### Table of band gaps, crystals of space group P3m1 that contain phosphorus

The table gives band gaps of 7 crystals of space group P3m1 that contain phosphorus. These are calculated values, obtained with r2SCAN in Quantum ESPRESSO 7.5. All geometries come from a prior relaxation with PBEsol. Unlike the other columns, mean atomic mass is not a calculated value. It is set by the formula.

```
crystal  band gap (eV)  mean atomic mass (u)
MgZnPI           1.271                  61.9
ZnSiP2           0.000                  38.9
ScAlP2           1.991                  33.5
Al2BP3           1.244                  26.3
Al2PN            0.000                  24.7
AlBPN            1.535                  20.7
B2PN             0.515                  16.7
```

No clear link between the band gap and the mean atomic mass appears in these results.